**Substitution energy and density of states near the Fermi level computed for selenium-doped crystals**

Calculated substitution energy and density of states near the Fermi level of 8 selenium-doped crystals (PBEsol, Quantum ESPRESSO 7.5).

```json
[
  {"crystal": "ZrHfN2", "crystal structure": "P4/mmm", "defect": "Se-doped, cell of 32 atoms", "substitution energy (eV)": 4.800, "DOS within 0.4 eV of the Fermi level (states/eV per atom)": 0.308},
  {"crystal": "Zr3O", "crystal structure": "R-3c", "defect": "Se-doped, cell of 32 atoms", "substitution energy (eV)": 4.715, "DOS within 0.4 eV of the Fermi level (states/eV per atom)": 0.663},
  {"crystal": "HfSiO", "crystal structure": "P4/nmm", "defect": "Se-doped, cell of 24 atoms", "substitution energy (eV)": 3.881, "DOS within 0.4 eV of the Fermi level (states/eV per atom)": 0.238},
  {"crystal": "TiMo3C2N2", "crystal structure": "P-3m1", "defect": "Se-doped, cell of 32 atoms", "substitution energy (eV)": 2.073, "DOS within 0.4 eV of the Fermi level (states/eV per atom)": 0.353},
  {"crystal": "CuS", "crystal structure": "P6_3/mmc", "defect": "Se-doped, cell of 36 atoms", "substitution energy (eV)": 0.589, "DOS within 0.4 eV of the Fermi level (states/eV per atom)": 0.304},
  {"crystal": "Ga3Sb2As", "crystal structure": "P3m1", "defect": "Se-doped, cell of 24 atoms", "substitution energy (eV)": -0.190, "DOS within 0.4 eV of the Fermi level (states/eV per atom)": 0.126},
  {"crystal": "AlGa3As2N2", "crystal structure": "P3m1", "defect": "Se-doped, cell of 32 atoms", "substitution energy (eV)": -0.414, "DOS within 0.4 eV of the Fermi level (states/eV per atom)": 0.128},
  {"crystal": "AlInSbN", "crystal structure": "R3m", "defect": "Se-doped, cell of 28 atoms", "substitution energy (eV)": -1.559, "DOS within 0.4 eV of the Fermi level (states/eV per atom)": 0.234}
]
```

- The substitution energy is highest for Se-doped ZrHfN2 (4.800 eV) and lowest for Se-doped AlInSbN (−1.559 eV).
- A higher substitution energy tends to go with a higher density of states near the Fermi level, with some exceptions.
- Se-doped Ga3Sb2As is an exception: its substitution energy is higher than that of Se-doped AlInSbN (−0.190 eV against −1.559 eV), yet its density of states near the Fermi level is lower (0.126 states/eV per atom against 0.234 states/eV per atom).
- The substitution energy hardly separates Se-doped ZrHfN2 (4.800 eV) from Se-doped Zr3O (4.715 eV), while the density of states near the Fermi level does, at 0.308 states/eV per atom and 0.663 states/eV per atom.

The defects are neutral, and their energies refer to atoms exchanged with the pure elements.